For 10 crystals of space group C2 that contain carbon, we calculated the lattice parameter c and band gap with PBE in Quantum ESPRESSO, and the results are collected below. The column for mean atomic mass is derived from the formula alone and is not a calculated result.

| crystal | c (Å) | band gap (eV) | mean atomic mass (u) |
|---|---|---|---|
| Si3CO8 | 6.6048 | 5.85 | 18.69 |
| Li4SiCO6 | 5.3437 | 3.73 | 13.65 |
| Na4ZrCO6 | 6.3131 | 3.51 | 24.27 |
| Na4SiCO6 | 6.1895 | 2.85 | 19.00 |
| Cu4SiCO6 | 5.8024 | 1.51 | 32.52 |
| Ag4SiCO6 | 6.4559 | 0.71 | 47.30 |
| Ti2Ta3NbC6 | 5.4303 | 0.00 | 66.96 |
| Zr6Hf2C3N5 | 6.5341 | 0.00 | 63.15 |
| Hf2CN | 5.6340 | 0.00 | 95.75 |
| Zr2HfCN2 | 5.6506 | 0.00 | 66.83 |

Si3CO8 has the largest lattice parameter c in the table, at 6.6048 Å, while Li4SiCO6 has the smallest lattice parameter c, at 5.3437 Å. Across these crystals, the band gap and the lattice parameter c do not appear to be related in any obvious way.

As is usual with PBE, the calculated band gaps are likely to be smaller than the measured values.